VASP 6.6.1 calculations with PBE gave the work function and maximum atomic spin moment of the 12 films that contain cobalt tabulated below. Structures had been relaxed with PBEsol before these calculations.

| crystal | crystal structure | film | work function (eV) | max. spin moment of an atom (μB) |
|---|---|---|---|---|
| Mn2CoAu(110) | P4/mmm | 4.2 Å | 4.51 | 3.586 |
| MnCo2Si(110) | Heusler | 3.9 Å | 4.62 | 3.293 |
| MnFe2Co(110) | P4/mmm | 5.9 Å | 4.71 | 3.033 |
| FeCo2Si(110) | Heusler | 3.9 Å | 4.75 | 2.890 |
| FeCoNi(010) | Imm2 | 8.8 Å | 4.64 | 2.836 |
| FeCoNi2(110) | Pmmm | 6.0 Å | 5.05 | 2.792 |
| CoRh(100) | – | 8 Å, Co at the surface | 5.05 | 1.877 |
| Al6Co4Ni5Ru5(110) | – | 10 Å, Co at the surface | 4.94 | 1.711 |
| CoRu2Sn(110) | Heusler | 4.3 Å | 4.54 | 1.560 |
| AlCo2Ir(010) | Immm | 4.1 Å | 4.77 | 1.527 |
| ZnCo2Sn(110) | P4/mmm | 4.3 Å | 4.40 | 1.364 |
| SrCo2P2(101) | I4/mmm | 10.6 Å | 4.39 | 0.000 |

The maximum atomic spin moment shows no clear dependence on the work function in these data.